The table below lists the band gap and ionisation energy of 12 sheets that contain germanium, all calculated with PBEsol in GPAW 26.7.0.

| crystal | band gap (eV) | ionisation energy (eV) |
|---|---|---|
| GaGeBiSe4 | 0.326 | 5.2 |
| GeSnSb4Te2Se6 | 0.355 | 5.2 |
| Ge2Bi2S5 | 0.598 | 5.7 |
| Ge4Te3S | 0.630 | 4.1 |
| Sc2Ge2S5 | 0.845 | 5.9 |
| SiGe10P12C | 1.208 | 5.7 |
| GeAs | 1.450 | 5.2 |
| CaGeBr5Cl | 1.800 | 7.2 |
| HgGeCl6 | 2.481 | 7.5 |
| ZnGeCl6 | 2.633 | 7.6 |
| CdGeCl6 | 2.658 | 7.7 |
| GeSiO3 | 4.322 | 5.9 |

Broadly, the crystals with a higher ionisation energy are the ones with a larger band gap, though there are exceptions. Ge2Bi2S5 doesn't fit that tendency. Its ionisation energy is higher than that of GeAs (5.7 eV against 5.2 eV), yet its band gap is smaller (0.598 eV against 1.450 eV). For the 4 crystals that contain chlorine, the mean ionisation energy is 7.5 eV. For all the others it is 5.4 eV. The ionisation energy ranges from 4.1 eV for Ge4Te3S up to 7.7 eV for CdGeCl6.